## Calculated ionisation energy and band gap of films with (100) faces that contain sulfur

For 11 films with (100) faces that contain sulfur, the ionisation energy and band gap were calculated with HISS using the unnamed code and are given below. Relaxation of the crystal structures had been carried out with HSE06 before these calculations.

```json
[
  {"crystal": "CdHg2Se2S(100)", "crystal structure": "Cmc2_1", "film": "12.8 Å", "ionisation energy (eV)": 6.5, "band gap (eV)": 1.86},
  {"crystal": "Ag3AsS4(100)", "crystal structure": "Pmn2_1", "film": "11.6 Å", "ionisation energy (eV)": 6.7, "band gap (eV)": 2.80},
  {"crystal": "Mg2CdSeS2(100)", "crystal structure": "Cmc2_1", "film": "6.2 Å", "ionisation energy (eV)": 7.1, "band gap (eV)": 4.11},
  {"crystal": "Pb7Se2S5(100)", "crystal structure": "C2/m", "film": "8.2 Å", "ionisation energy (eV)": 5.3, "band gap (eV)": 1.88},
  {"crystal": "AlAgHg2S4(100)", "crystal structure": "I-42m", "film": "14.4 Å", "ionisation energy (eV)": 7.4, "band gap (eV)": 2.47},
  {"crystal": "InAg2BS4(100)", "crystal structure": "I-4", "film": "13.9 Å", "ionisation energy (eV)": 6.1, "band gap (eV)": 2.78},
  {"crystal": "GaAg2BS4(100)", "crystal structure": "I-4", "film": "13.7 Å", "ionisation energy (eV)": 6.7, "band gap (eV)": 2.63},
  {"crystal": "Cd3Hg2SeS4(100)", "crystal structure": "I-4m2", "film": "4.2 Å", "ionisation energy (eV)": 6.3, "band gap (eV)": 2.62},
  {"crystal": "BeAg2SnS4(100)", "crystal structure": "I-4", "film": "8.4 Å", "ionisation energy (eV)": 6.1, "band gap (eV)": 2.75},
  {"crystal": "Ag2GeTeS2(100)", "crystal structure": "Imm2", "film": "4.1 Å", "ionisation energy (eV)": 6.2, "band gap (eV)": 2.68},
  {"crystal": "SrS3(100)", "crystal structure": "Aea2", "film": "16.9 Å", "ionisation energy (eV)": 5.4, "band gap (eV)": 2.66}
]
```

The highest ionisation energy in the table is found for AlAgHg2S4(100) (7.4 eV), the lowest for Pb7Se2S5(100) (5.3 eV). Within this set, the band gap gives no clear indication of the ionisation energy.